Computed mean nearest-neighbour distance and energy above the bulk in a set of sheets that contain selenium

Calculations with PBE+D3(BJ) in Quantum ESPRESSO 7.5 gave the mean nearest-neighbour distance and energy above the bulk of 9 sheets that contain selenium, which are collected in the table.

| crystal | form | mean nearest-neighbour distance (Å) | energy above the bulk (J/m²) |
|---|---|---|---|
| LiSbSe2 | single layer | 2.671 | 0.58 |
| Bi2TeSeS | 3 layers | 2.942 | 0.49 |
| Bi2Sb2Te3Se3 | single layer | 2.903 | 0.46 |
| Sn2Pb2Se3S3 | single layer | 2.687 | 0.42 |
| Bi3Se4 | single layer | 2.902 | 0.40 |
| GeSeS | 4 layers | 2.480 | 0.40 |
| GeSnSe4 | single layer | 2.610 | 0.38 |
| Ga2TeSe | single layer | 2.513 | 0.32 |
| GaInSe2 | single layer | 2.575 | 0.31 |

Among these crystals the mean nearest-neighbour distance is largest for Bi2TeSeS (2.942 Å) and smallest for GeSeS (2.480 Å). A larger mean nearest-neighbour distance mostly goes together with a higher energy above the bulk in this table. An exception is found in Bi2Sb2Te3Se3 and LiSbSe2: the mean nearest-neighbour distance of Bi2Sb2Te3Se3 is larger (2.903 Å against 2.671 Å), but its energy above the bulk of 0.46 J/m² is lower than the 0.58 J/m² of LiSbSe2. GaInSe2 and GeSeS form a further pair that does not follow the tendency. For GaInSe2 the mean nearest-neighbour distance is 2.575 Å and for GeSeS it is 2.480 Å, so the mean nearest-neighbour distance of GaInSe2 is larger. The energy above the bulk of GaInSe2, 0.31 J/m², is still lower than that of GeSeS, 0.40 J/m². With a mean nearest-neighbour distance of 2.671 Å, LiSbSe2 is close to Sn2Pb2Se3S3 (2.687 Å). The energy above the bulk of the two is nonetheless quite different, 0.58 J/m² for LiSbSe2 and 0.42 J/m² for Sn2Pb2Se3S3.